I calculated the volume per atom and elastic constant C13 of 8 crystals that contain germanium with MACE-MPA-0, using MACE, and the values are collected below.

```
crystal	volume per atom (Å³)	C13 (GPa)
CoSiGe (P6_3/mmc)	14.58	50.17
Pd4SiGe (P-6m2)	14.87	120.64
ZnGeP2 (P-4m2)	20.60	56.65
NbGe2Sb (R3m)	21.10	45.57
Ge2PbC (R3m)	21.12	32.31
Si2GeSn (P-4m2)	24.54	55.94
BaCaZn2Ge2 (P-6m2)	25.19	28.00
GeSnTeSe (R3m)	28.62	22.02
```

Most crystals with a higher elastic constant C13 have a smaller volume per atom. ZnGeP2 and CoSiGe go against this. ZnGeP2 has the higher elastic constant C13 of the two (56.65 GPa against 50.17 GPa), but its volume per atom of 20.60 Å³ is larger than the 14.58 Å³ of CoSiGe.

Si2GeSn likewise does not follow the tendency when compared with NbGe2Sb. Its elastic constant C13 is higher (55.94 GPa versus 45.57 GPa), but its volume per atom is larger (24.54 Å³ versus 21.10 Å³). Of all entries, Pd4SiGe shows the highest elastic constant C13, at 120.64 GPa, while the lowest elastic constant C13 belongs to GeSnTeSe, at 22.02 GPa. The mean elastic constant C13 is 75.58 GPa for the 3 crystals that contain silicon and 36.91 GPa for the remaining ones.